For 17 boron-doped crystals, the table gives the distance to the site's neighbours and change in volume per atom as we calculate them with r2SCAN+rVV10, using the unnamed code.

| crystal | crystal structure | defect | mean distance to neighbours (Å) | change in volume (%) |
|---|---|---|---|---|
| NbMo3C2N2 | P3m1 | B-doped, cell of 32 atoms | 2.217 | 0.6 |
| SnSe2 | CdI2 type | B-doped, cell of 27 atoms | 2.532 | 0.3 |
| C | P6_3/mmc | B-doped, +3% biaxial strain in the (0001) plane, cell of 48 atoms | 1.539 | 0.5 |
| GaIn3Sb4 | I-42m | B-doped, cell of 32 atoms | 2.350 | -2.7 |
| ZnS | P6_3mc | B-doped, cell of 32 atoms | 2.000 | -2.4 |
| ZrHfC2 | R-3m | B-doped, cell of 64 atoms | 2.369 | 0.3 |
| Ge | diamond | B-doped, cell of 54 atoms | 2.154 | -1.8 |
| Ta4NbC4 | I4/m | B-doped, cell of 36 atoms | 2.229 | 0.6 |
| ZrN | rock salt | B-doped, cell of 32 atoms | 2.298 | 1.2 |
| GaP | wurtzite | B-doped, cell of 36 atoms | 2.062 | -2.7 |
| In2Si2O7 | C2/m | B-doped, cell of 44 atoms | 1.480 | -1.4 |
| GeSb2Te4 | R3m | B-doped, cell of 28 atoms | 2.868 | -0.9 |
| HgTe | zinc blende | B-doped, cell of 32 atoms | 2.331 | -3.0 |
| ZnSe | wurtzite | B-doped, cell of 36 atoms | 2.153 | -1.6 |
| BaO2 | I4/mmm | B-doped, cell of 24 atoms | 1.293 | 3.6 |
| Mg2SiO4 | P-3m1 | B-doped, cell of 42 atoms | 1.494 | -1.4 |
| InSe | P-6m2 | B-doped, cell of 32 atoms | 2.273 | -1.3 |

Sorting by change in volume per atom leaves the distance to the site's neighbours without a clear pattern. The change in volume per atom is largest for B-doped BaO2, at 3.6 %, and smallest for B-doped HgTe, at -3.0 %. The mean change in volume per atom comes to 0.5 % for the 4 crystals that contain carbon and to -1.1 % for the others.